We calculate the mean nearest-neighbour distances of 10 crystals of space group Imm2 with MACE-MPA-0, using MACE, and collect the results below. The formula alone sets the mean atomic mass, so this column is not a calculated result.

<table>
<tr><th>crystal</th><th>mean atomic mass (u)</th><th>mean nearest-neighbour distance (Å)</th></tr>
<tr><td>AlGa2As3</td><td>65.20</td><td>2.4766</td></tr>
<tr><td>ScGa2InS6</td><td>49.16</td><td>2.4140</td></tr>
<tr><td>NiPtRuSi6</td><td>58.15</td><td>2.3975</td></tr>
<tr><td>AlGa2P3</td><td>43.23</td><td>2.3800</td></tr>
<tr><td>BaSrHf2O6</td><td>67.79</td><td>2.2102</td></tr>
<tr><td>KLaRu2O6</td><td>47.61</td><td>2.0974</td></tr>
<tr><td>Al3PN2</td><td>23.32</td><td>1.9927</td></tr>
<tr><td>Al2In3N5</td><td>46.85</td><td>1.9841</td></tr>
<tr><td>AlGa2N3</td><td>34.74</td><td>1.9223</td></tr>
<tr><td>BaSi6N8</td><td>27.86</td><td>1.8011</td></tr>
</table>

At 2.4766 Å, the mean nearest-neighbour distance of AlGa2As3 is the largest in the set. BaSi6N8 has the smallest, 1.8011 Å. A larger mean nearest-neighbour distance usually goes with a higher mean atomic mass in this set. One exception is ScGa2InS6 compared with BaSrHf2O6. Its mean nearest-neighbour distance is larger (2.4140 Å against 2.2102 Å), while its mean atomic mass is lower (49.16 u against 67.79 u). Down the group, the mean nearest-neighbour distance grows steadily: AlGa2N3 1.9223 Å, AlGa2P3 2.3800 Å, AlGa2As3 2.4766 Å. Whether all of these crystals can be made lies outside what these calculations show, and some of them exist only on paper.